### Worked example: c-axis phonon-limited resistivity at 300 K and c-axis Drude plasma energy of crystals of space group P4/mmm that contain molybdenum

For this exercise we calculated the c-axis phonon-limited resistivity at 300 K and c-axis Drude plasma energy of 20 crystals of space group P4/mmm that contain molybdenum with r2SCAN, using the unnamed code, and collected the results in the table.

```
crystal   c-axis phonon-limited resistivity at 300 K (μΩ cm)  c-axis Drude plasma energy (eV)
NbMoSi4                                                 43.8                              2.3
TiMoSi4                                                 31.7                              3.5
HfMoSi4                                                 31.6                              3.4
Al2Mo                                                   23.4                              3.7
Ti3Ru2Mo                                                17.9                              4.7
TiTa2Mo3                                                16.0                              6.9
WMoSi4                                                  10.7                              2.8
TiAlMo2                                                  9.2                              6.4
TiMo5                                                    7.2                              5.9
WMo3                                                     6.7                              7.4
TaMo5                                                    6.0                              7.0
NbMo5                                                    5.9                              7.4
Ta2NbMo3                                                 5.8                              7.3
NbMo2                                                    5.5                              7.2
NbVMo2                                                   5.4                              8.0
TaW2Mo3                                                  5.4                              6.8
Ta2WMo3                                                  4.9                              6.8
NbMo3                                                    4.7                              7.6
TaMo3                                                    4.5                              7.5
NbWMo2                                                   4.3                              7.5
```

- The c-axis phonon-limited resistivity at 300 K is highest for NbMoSi4, at 43.8 μΩ cm, and lowest for NbWMo2, at 4.3 μΩ cm.
- Crystals with a higher c-axis Drude plasma energy mostly have a lower c-axis phonon-limited resistivity at 300 K, although this is a tendency rather than a strict rule.
- The tendency does not hold for WMo3 and Ta2WMo3. The c-axis Drude plasma energy of WMo3 is higher, 7.4 eV against 6.8 eV, but its c-axis phonon-limited resistivity at 300 K, 6.7 μΩ cm, is higher than that of Ta2WMo3, 4.9 μΩ cm.
- Averaged over the 4 crystals that contain silicon, the c-axis phonon-limited resistivity at 300 K is 29.4 μΩ cm. For the remaining crystals the average is 8.3 μΩ cm.